For 20 point defects in crystals that contain lanthanum, distance to the site's neighbours and change in volume per atom were computed at the PBEsol level using the unnamed plane-wave code and are summarized in the table.

| crystal | crystal structure | defect | mean distance to neighbours (Å) | change in volume (%) |
|---|---|---|---|---|
| LaAs | rock salt | 25% Sn | 3.1000 | 4.479 |
| CsLaS2 | R-3m | Hf-doped, cell of 28 atoms | 2.5983 | −4.085 |
| LaMnSi2 | Cmcm | Ba-doped, −1% biaxial strain in the (010) plane, cell of 32 atoms | 3.2161 | 0.922 |
| La2Zn17 | R-3m | Ca-doped, cell of 38 atoms | 3.2712 | −0.492 |
| LaAu | Cmcm | Cu-doped, −0.5% biaxial strain in the (001) plane, cell of 24 atoms | 3.0837 | −0.549 |
| LaGa2PtIr | Cmme | Cu-doped, cell of 30 atoms | 2.4470 | −0.727 |
| LaRhO3 | Pnma | 25% Sr | 2.5733 | −0.646 |
| La3GaO | Pm-3m | S-doped, cell of 35 atoms | 2.6638 | 3.749 |
| La2SeO2 | P-3m1 | Ti-doped, cell of 30 atoms | 1.9383 | −2.235 |
| La2Si2O7 | P2_1/m | 12.5% Bi | 2.0888 | 1.782 |
| La2Zn2SbAsO2 | P4mm | In-doped, cell of 32 atoms | 2.8945 | 1.630 |
| LaMn2Ge2 | I4/mmm | Al-doped, cell of 25 atoms | 2.4447 | 0.642 |
| LaLuY2O6 | P3m1 | Sn-doped, cell of 40 atoms | 2.4116 | 0.613 |
| La3Au3Bi4 | I-43d | Se-doped, cell of 40 atoms | 2.8774 | −0.504 |
| LaBr2Cl | Pm | 25% Ca | 3.0353 | 0.034 |
| LaSbO4 | Pbcn | Ta-doped, cell of 48 atoms | 2.0014 | −0.239 |
| LaAlNi4 | P-6m2 | In-doped, cell of 36 atoms | 2.5312 | 1.474 |
| La3Co4Sn13 | Pm-3n | Al-doped, cell of 40 atoms | 3.1974 | −0.555 |
| La | hcp | Y-doped, +0.8% biaxial strain in the (0001) plane, cell of 36 atoms | 3.6644 | −0.135 |
| LaRh3B | Pm-3m | 14.3% O | 2.1400 | 0.442 |

The change in volume per atom of LaAs with 25% Sn, 4.479 %, is the maximum of the set. The minimum, −4.085 %, belongs to Hf-doped CsLaS2. No clear relation between change in volume per atom and distance to the site's neighbours is apparent in this set.